Calculated degree of spin polarisation near the Fermi level, maximum atomic spin moment and volume per atom for crystals of space group F-43m

The table below lists degree of spin polarisation near the Fermi level, maximum atomic spin moment and volume per atom for 8 crystals of space group F-43m, all calculated with r2SCAN in VASP 6.6.1.

| crystal | degree of spin polarisation (%) | max. spin moment of an atom (μB) | volume per atom (Å³) |
|---|---|---|---|
| NaNdMgHg | 49.31 | 3.3 | 27.688 |
| MnCoAuGe | 41.89 | 4.0 | 14.973 |
| AlCoAgRu | 52.40 | 1.7 | 14.036 |
| GaFe2Pt | 34.44 | 3.0 | 13.239 |
| SrCaZrVO6 | 100.00 | 1.0 | 12.519 |
| Ni2CuAg | 66.20 | 0.5 | 12.461 |
| SrMgZrVO6 | 99.91 | 1.0 | 12.338 |
| CoNi2Pd | 73.00 | 2.2 | 12.073 |

In most cases the crystal with the higher degree of spin polarisation near the Fermi level has the smaller volume per atom. Compare NaNdMgHg with GaFe2Pt: degree of spin polarisation near the Fermi level is 49.31 % and 34.44 %, volume per atom is 27.688 Å³ and 13.239 Å³. So NaNdMgHg has the higher degree of spin polarisation near the Fermi level but the larger volume per atom.

Same story for SrCaZrVO6 versus CoNi2Pd. The degree of spin polarisation near the Fermi level of SrCaZrVO6 is higher, 100.00 % compared with 73.00 %, but its volume per atom is larger, at 12.519 Å³ against 12.073 Å³ for CoNi2Pd. NaNdMgHg comes out with the largest volume per atom, 27.688 Å³. The smallest volume per atom belongs to CoNi2Pd, at 12.073 Å³.